The density and elastic constant C11 of 14 crystals that contain carbon are shown below. They were computed with MACE 0.3.16 at the MACE-MPA-0 level.

```
crystal      structure  density (g/cm³)  C11 (GPa)
NiP4C3           I-42m              4.0      160.8
Al5Ga5As2C6       P3m1              4.6      164.6
Hf2AlC        P6_3/mmc              9.9      267.2
Ti2VC2        P6_3/mmc              4.8      306.9
TiCrC              R3m              5.6      310.4
AlFe3C           Pm-3m              6.5      400.7
LiAgB2C2         P-3m1              4.9      410.1
HfTaAl4C5          R3m              6.8      419.5
Ti3Nb3C2N4        P3m1              6.7      461.1
ZrVCN           P4/mmm              6.4      462.9
VWCN              P3m1             11.3      543.5
HfC          rock salt             12.6      570.0
Nb5CN4           P-6m2              8.0      579.6
TaVBe2C2         P-6m2              8.9      660.6
```

The elastic constant C11 and the density tend to rise together. A higher elastic constant C11 usually goes with a higher density. ZrVCN goes against this tendency when set beside Hf2AlC. Its elastic constant C11 is higher (462.9 GPa against 267.2 GPa). Its density is lower (6.4 g/cm³ against 9.9 g/cm³). A similar elastic constant C11 does not mean a similar density. HfC and Nb5CN4 have an elastic constant C11 of 570.0 GPa and 579.6 GPa, but a density of 12.6 g/cm³ and 8.0 g/cm³.

Some of these crystals exist only on paper. Calculations of this kind do not show which of them can be made.